Poisson's ratio, bulk modulus, minimum optical phonon frequency and Young's modulus of 16 crystals that contain rhodium, from PET-OMAD-S calculations in UPET 0.3.1.

```
crystal           structure  Poisson's ratio  bulk modulus (GPa)  min. optical phonon at Γ (cm⁻¹)  Young's modulus (GPa)
VRh3             Cu3Au type            0.248              267.13                           137.42                  403.5
NbCo2Rh              P4/mmm            0.250              227.25                           156.12                  341.2
HfRh3            Cu3Au type            0.290              222.36                           134.58                  280.5
Ta2Rh                I4/mcm            0.385              218.73                            83.23                  151.3
ZrRh3            Cu3Au type            0.290              212.32                           155.43                  268.0
Al3Rh2Ir               Cmmm            0.280              203.02                           120.40                  268.5
Al3PtRh2               Cmmm            0.302              191.61                           102.07                  227.5
Cu6RhIr               P-6m2            0.387              191.13                            64.04                  129.6
TaAl7Rh3W              P312            0.315              159.00                            76.90                  176.1
Al2CuRh             Heusler            0.367              155.90                           125.99                  124.1
Al2CuRh              P4/mmm            0.317              153.33                           133.29                  168.7
RhSn              NiAs type            0.391              140.04                           145.48                   91.8
RhTe              NiAs type            0.375              134.56                            83.34                  101.0
YAlRh3     cubic perovskite            0.363              133.82                          -103.17                  110.1
Li2GaRh               F-43m            0.318               89.42                           183.27                   97.8
PtRhPb4                I422            0.365               83.61                            48.76                   67.7
```

Mostly, a crystal with a higher bulk modulus also has a higher Young's modulus. Against the trend, Ta2Rh has a higher bulk modulus than Al3PtRh2, 218.73 GPa against 191.61 GPa, while its Young's modulus of 151.3 GPa is lower than the 227.5 GPa of Al3PtRh2.

Likewise, Cu6RhIr has a higher bulk modulus than Al2CuRh (P4/mmm) (191.13 GPa against 153.33 GPa) but a lower Young's modulus (129.6 GPa against 168.7 GPa). VRh3 has the highest Young's modulus (403.5 GPa), and PtRhPb4 has the lowest Young's modulus (67.7 GPa).

Phonon frequencies listed as negative are imaginary. Where they occur, the structure is not stable in this form.